### Calculated formation energy and band gap on the k-point mesh for crystals that contain rubidium

Here we turn to 17 crystals that contain rubidium. Their formation energy and band gap on the k-point mesh, as calculated with PBE+U in VASP, are listed in the table that follows. Gaps under 0.1 eV are given as zero.

| crystal | structure | formation energy (eV/atom) | gap on the k-point mesh (eV) |
|---|---|---|---|
| Cs2Rb2Mn2O5 | C2/c | -1.67 | 0.2 |
| RbMnAgO3 | Pna2_1 | -1.31 | 0.3 |
| Rb3KMn2O6 | P6_3/mcm | -1.59 | 0.7 |
| Cs3Rb5MnO6 | Cc | -1.40 | 0.8 |
| RbNa7Fe2O6 | C2/m | -1.54 | 1.1 |
| Rb6V2O7 | P2_1/c | -2.08 | 1.3 |
| RbCrGaO4 | Imm2 | -2.09 | 1.6 |
| RbK2MnF7 | P4/mbm | -2.91 | 1.7 |
| Rb2V2O3F2 | C2/m | -2.54 | 1.7 |
| RbBaNiO3 | Cmce | -1.85 | 1.9 |
| Rb2Co2Ge2O7 | P-31m | -1.81 | 2.1 |
| RbK2GdS3 | P2_13 | -1.56 | 2.7 |
| RbNa2FeO3 | Pnma | -1.69 | 2.7 |
| RbCoPO4 | R-3 | -2.33 | 2.9 |
| Rb3YV2O8 | P-3m1 | -2.73 | 3.4 |
| RbAlCoF6 | Imma | -3.25 | 3.4 |
| RbCrNiF6 | Imma | -2.87 | 3.8 |

In the table, RbMnAgO3 has the highest formation energy and RbAlCoF6 the lowest, with values of -1.31 eV/atom and -3.25 eV/atom respectively. We can see a general tendency here: where the formation energy is higher, the band gap on the k-point mesh is mostly smaller. RbK2GdS3 is one case that doesn't fit. Its formation energy of -1.56 eV/atom is higher than the -2.08 eV/atom of Rb6V2O7. Its band gap on the k-point mesh of 2.7 eV is larger than the 1.3 eV of Rb6V2O7.